Here we look at 9 crystals that contain indium. The table shows their maximum zone-centre phonon frequency without LO shift and shear modulus. We calculated these values with SevenNet-l3i5+D3(BJ), using SevenNet.

| crystal | structure | max. phonon at Γ, no LO shift (cm⁻¹) | shear modulus (GPa) |
|---|---|---|---|
| GaInS2 | R3m | 312 | 10.2 |
| GaIn3Se3S | P3m1 | 270 | 11.9 |
| AlInCu2Te4 | I-4 | 303 | 19.1 |
| In3As2P | C2 | 315 | 25.1 |
| ScGaIn4N6 | P3 | 586 | 50.0 |
| Zn2AlIn3O8 | R-3m | 610 | 63.5 |
| AlGa2InO6 | P-3m1 | 653 | 68.6 |
| YSc2In2N5 | R3m | 632 | 101.3 |
| Sc3AlIn2N6 | Cm | 646 | 103.7 |

Let us start with the maximum zone-centre phonon frequency without LO shift. AlGa2InO6 has the highest maximum zone-centre phonon frequency without LO shift in the table, at 653 cm⁻¹. GaIn3Se3S has the lowest, at 270 cm⁻¹. There is a tendency in the table. Crystals with a higher maximum zone-centre phonon frequency without LO shift generally show a higher shear modulus. It holds for most crystals, but not necessarily for all. The trend has exceptions, and GaInS2 and GaIn3Se3S are one example. GaInS2 has a higher maximum zone-centre phonon frequency without LO shift than GaIn3Se3S (312 cm⁻¹ versus 270 cm⁻¹). Still, the shear modulus of GaInS2 is lower (10.2 GPa versus 11.9 GPa).